# Computed elastic constant C44, Young's modulus and elastic constant C13 of crystals of three elements

Below you will find elastic constant C44, Young's modulus and elastic constant C13 of 9 crystals of three elements. The numbers come from MACE-MPA-0 calculations run in MACE.

| crystal | structure | C44 (GPa) | Young's modulus (GPa) | C13 (GPa) |
|---|---|---|---|---|
| LiAlS2 | P3m1 | 11.99 | 48 | 21.65 |
| TaWSi2 | P4/mmm | 15.27 | 149 | -28.44 |
| Ga2TeS | R-3m | 26.69 | 59 | 47.83 |
| YAgO2 | P-6m2 | 28.18 | 54 | 89.50 |
| Si12SnC3 | P3m1 | 29.95 | 91 | 56.30 |
| Ga2AsP | R-3m | 51.85 | 106 | 60.79 |
| AlNiCu2 | R3m | 54.84 | 138 | 86.42 |
| ZrHfN2 | P4/mmm | 99.59 | 323 | 151.01 |
| MnMoB2 | I4_1md | 186.50 | 410 | 160.58 |

MnMoB2 comes out on top for Young's modulus with 410 GPa, while LiAlS2 sits at the bottom with 48 GPa. Sorting by elastic constant C44 mostly sorts by Young's modulus as well: crystals with a higher elastic constant C44 generally show a higher Young's modulus. Si12SnC3 goes against this: its elastic constant C44 is higher than that of TaWSi2 (29.95 GPa against 15.27 GPa), yet its Young's modulus is lower (91 GPa against 149 GPa).